# Computed values of maximum atomic spin moment and gap between filled and empty levels for nitrogen interstitials in crystals that contain nitrogen

For 10 nitrogen interstitials in crystals that contain nitrogen, the maximum atomic spin moment and gap between filled and empty levels were calculated with HSE06@PBE, using GPAW. The results are given in the table below. All calculations use crystal structures that had previously been relaxed with PBEsol.

```
crystal   crystal structure                                                                   defect  max. spin moment of an atom (μB)  gap between filled and empty levels (eV)
Hf3Ge3N8                 R3                                         N interstitial, cell of 29 atoms                               0.2                                      1.26
AlBN2                    Pm                                         N interstitial, cell of 33 atoms                               0.2                                      1.41
HfSi5N8                 I-4                                         N interstitial, cell of 29 atoms                               0.1                                      1.41
Si3N4                 I-43d                                         N interstitial, cell of 29 atoms                               0.2                                      1.48
Ge2SiN4                  Cc                                         N interstitial, cell of 29 atoms                               0.2                                      1.50
GaAl3N4               P-42m  N interstitial, −3% biaxial strain in the (001) plane, cell of 33 atoms                               0.2                                      1.73
Al5GaN6                P31m                                         N interstitial, cell of 37 atoms                               0.2                                      1.76
Si5GeN8                R-3m                                         N interstitial, cell of 29 atoms                               0.2                                      1.85
Ge3N4                  P31c                                         N interstitial, cell of 29 atoms                               0.2                                      2.08
RbC2N3                 Pbcm                                         N interstitial, cell of 25 atoms                               0.1                                      2.11
```

The gap between filled and empty levels and the maximum atomic spin moment show no clear relation in this table. For the N interstitial in Ge3N4 and the N interstitial in RbC2N3, the gap between filled and empty levels is nearly equal (2.08 eV and 2.11 eV), while the maximum atomic spin moment differs markedly (0.2 μB and 0.1 μB). Among these crystals, the gap between filled and empty levels of the N interstitial in RbC2N3 is the largest, at 2.11 eV. That of the N interstitial in Hf3Ge3N8 is the smallest, at 1.26 eV.